This table covers 9 crystals that contain aluminium. Their mean nearest-neighbour distance, minimum direct gap and effective hole mass were calculated in CP2K at the PBEsol level.

```json
[
  {"crystal": "Al3Ga2InSb6 (Cm)", "mean nearest-neighbour distance (Å)": 2.6884, "minimum direct gap (eV)": 0.4, "hole mass (mₑ)": 0.1},
  {"crystal": "Al2Ga2InAs5 (Cm)", "mean nearest-neighbour distance (Å)": 2.4892, "minimum direct gap (eV)": 0.5, "hole mass (mₑ)": 0.1},
  {"crystal": "GaAlP2 (R3m)", "mean nearest-neighbour distance (Å)": 2.3714, "minimum direct gap (eV)": 1.7, "hole mass (mₑ)": 0.3},
  {"crystal": "Al5As4P (Imm2)", "mean nearest-neighbour distance (Å)": 2.4407, "minimum direct gap (eV)": 1.4, "hole mass (mₑ)": 0.4},
  {"crystal": "LuAl2BiO6 (P4/mmm)", "mean nearest-neighbour distance (Å)": 2.0124, "minimum direct gap (eV)": 2.7, "hole mass (mₑ)": 1.0},
  {"crystal": "YV2AlO8 (I-4)", "mean nearest-neighbour distance (Å)": 1.8031, "minimum direct gap (eV)": 2.1, "hole mass (mₑ)": 1.6},
  {"crystal": "Al3GaO6 (R3)", "mean nearest-neighbour distance (Å)": 1.8803, "minimum direct gap (eV)": 4.8, "hole mass (mₑ)": 1.8},
  {"crystal": "YAlN2 (P3m1)", "mean nearest-neighbour distance (Å)": 1.9871, "minimum direct gap (eV)": 2.4, "hole mass (mₑ)": 1.9},
  {"crystal": "LaY2Al3O9 (Cm)", "mean nearest-neighbour distance (Å)": 1.9113, "minimum direct gap (eV)": 2.1, "hole mass (mₑ)": 4.1}
]
```

Across the table, effective hole mass and mean nearest-neighbour distance mostly move in opposite directions, a larger effective hole mass usually meaning a smaller mean nearest-neighbour distance. YAlN2 runs against this trend: its effective hole mass is larger than that of YV2AlO8 (1.9 mₑ against 1.6 mₑ), yet its mean nearest-neighbour distance, at 1.9871 Å, is larger than the 1.8031 Å of YV2AlO8. The largest mean nearest-neighbour distance in the table belongs to Al3Ga2InSb6 (2.6884 Å), the smallest to YV2AlO8 (1.8031 Å).